For 11 crystals of space group Cmmm, the formation energy, density of states near the Fermi level and volume per atom below were calculated with PBEsol in the unnamed plane-wave code.

```
crystal    formation energy (eV/atom)  DOS within 0.2 eV of the Fermi level (states/eV per atom)  volume per atom (Å³)
Y3ZrN4                          -1.89                                                      0.145                 13.51
ZrHfTi2N4                       -1.86                                                      0.402                 10.59
AlW7                             0.01                                                      0.463                 15.56
W3Mo                             0.00                                                      0.498                 15.60
TiW7                            -0.03                                                      0.564                 15.68
AgW3                             0.32                                                      0.618                 15.90
Al3CoRu2                        -0.62                                                      0.746                 12.62
Al3Ir5                          -0.56                                                      0.767                 13.76
ZrHfV4Co4                        0.06                                                      0.810                 14.19
Fe4Co3Pt                         0.00                                                      0.884                 11.66
ZrTa                             0.15                                                      1.629                 19.44
```

The volume per atom tends to be larger where the formation energy is higher. ZrHfV4Co4 runs against this: its formation energy is higher than that of TiW7 (0.06 eV/atom against -0.03 eV/atom), but its volume per atom is smaller (14.19 Å³ against 15.68 Å³).